# Table of maximum zone-centre phonon frequency without LO shift, transverse speed of sound and Poisson's ratio for crystals that contain strontium

The table lists the maximum zone-centre phonon frequency without LO shift, transverse speed of sound and Poisson's ratio of 12 crystals that contain strontium. All values were calculated with r2SCAN in VASP 6.6.1.

```
crystal,structure,"max. phonon at Γ, no LO shift (cm⁻¹)",transverse speed of sound (km/s),Poisson's ratio
SrPd2,cubic Laves,211.3,2.071,0.329
Sr3As2,Immm,158.0,1.885,0.309
Sr3As2,Fdd2,172.0,1.922,0.304
SrPbO3,cubic perovskite,634.5,3.014,0.275
SrSi2,P4_132,407.8,3.209,0.266
SrSi2,P4_332,410.4,3.209,0.266
SrHfO3,cubic perovskite,594.8,3.817,0.247
SrSe,rock salt,135.9,2.589,0.227
SrS,rock salt,185.2,3.127,0.226
SrAlGeH,P3m1,1307.1,3.288,0.181
Sr3SnO,Pm-3m,253.3,2.874,0.179
Sr3BiN,Pm-3m,240.2,2.671,0.171
```

Among these crystals, the maximum zone-centre phonon frequency without LO shift is highest for SrAlGeH (1307.1 cm⁻¹). It is lowest for SrSe (135.9 cm⁻¹). Crystals with a higher transverse speed of sound mostly have a higher maximum zone-centre phonon frequency without LO shift as well. Compare SrSi2 (P4_132) with SrPbO3. The transverse speed of sound is higher for SrSi2 (P4_132) (3.209 km/s against 3.014 km/s). The maximum zone-centre phonon frequency without LO shift is lower for SrSi2 (P4_132) (407.8 cm⁻¹ against 634.5 cm⁻¹). This runs against the tendency. SrSe and Sr3As2 (Fdd2) form another exception. SrSe has the higher transverse speed of sound, at 2.589 km/s against 1.922 km/s. Yet its maximum zone-centre phonon frequency without LO shift is lower, at 135.9 cm⁻¹ against 172.0 cm⁻¹.